For 15 crystals of two elements, the density and mean nearest-neighbour distance were calculated with MEAM. The calculations were run in LAMMPS, and the results are collected in the table below. The column of mean atomic masses is derived from the formula, not from the calculations.

```
crystal,structure,density (g/cm³),mean nearest-neighbour distance (Å),mean atomic mass (u)
NiPt,WC type,15.93,2.654,126.9
NiCu,P4/nmm,8.95,2.505,61.1
Ni2Cu3,I4/mmm,8.94,2.524,61.6
NiCu,WC type,8.93,2.518,61.1
NiCu,Cmmm,8.91,2.467,61.1
CoNi,CsCl type,8.84,2.430,58.8
MnCo3,P-6m2,8.54,2.498,57.9
Fe5Ni,Cmmm,8.00,2.466,56.3
Zr2Ag,Cmmm,7.62,3.060,96.8
Ti3Ni,P6_3/mmc,5.47,2.707,50.6
Ti7V,P-6m2,4.69,2.853,48.3
Al4Ni,I4/m,3.85,2.685,33.3
TiAl3,I4/mmm,3.26,2.847,32.2
SiC,Pmm2,3.15,1.800,20.0
Li2Mg,Cmcm,1.02,2.930,12.7
```

The density and the mean atomic mass tend to increase together. The tendency does not hold for NiCu (P4/nmm) and Zr2Ag. Of the two, NiCu (P4/nmm) has the higher density, at 8.95 g/cm³ compared with 7.62 g/cm³. Its mean atomic mass, however, is lower: 61.1 u compared with 96.8 u.

The density of Zr2Ag is lower than that of NiCu (P4/nmm) despite its heavier atoms. The explanation lies in the volume per atom. For Zr2Ag it is 21.10 Å³, and for NiCu (P4/nmm) it is 11.34 Å³. Density is the mean atomic mass divided by this volume, so the larger volume of Zr2Ag accounts for the difference. The density ranges from 1.02 g/cm³ for Li2Mg to 15.93 g/cm³ for NiPt.